**Results for crystals that contain gallium: formation energy and elastic constant C11**

For 15 crystals that contain gallium, the table shows formation energy and elastic constant C11. These are results of PBE calculations run in VASP.

\begin{tabular}{lrrr}
\hline
crystal & structure & formation energy (eV/atom) & C11 (GPa) \\
\hline
Al3GaO6 & R-3 & -2.711 & 406.62 \\
ScGaN2 & P4/mmm & -0.869 & 396.56 \\
Al2GaN3 & P3m1 & -1.090 & 375.26 \\
GaAlN2 & P3m1 & -0.930 & 348.93 \\
LaYAlGaO6 & R3 & -2.976 & 309.87 \\
Al3GaS6 & R3 & -0.887 & 165.44 \\
Al2GaP3 & P3m1 & -0.560 & 154.09 \\
GaAlAs2 & P-4m2 & -0.414 & 125.29 \\
GaInS3 & R32 & -0.482 & 122.51 \\
GaInPt & half-Heusler & -0.476 & 122.35 \\
Ga3SbAs2 & P3m1 & -0.255 & 99.17 \\
GaAlSb2 & R3m & -0.161 & 90.34 \\
Al2GaInSb4 & P-4m2 & -0.142 & 84.76 \\
GaIn2Sb2As & P3m1 & -0.153 & 76.21 \\
LiMg2Ga & Heusler & -0.182 & 52.27 \\
\hline
\end{tabular}

As a rule, though with exceptions, a crystal with a higher elastic constant C11 here has a lower formation energy. ScGaN2 goes against this. Its elastic constant C11 is higher than that of LaYAlGaO6 (396.56 GPa against 309.87 GPa), yet its formation energy is higher (-0.869 eV/atom against -2.976 eV/atom). The 3 crystals that contain nitrogen have a mean elastic constant C11 of 373.58 GPa. The others average 150.74 GPa.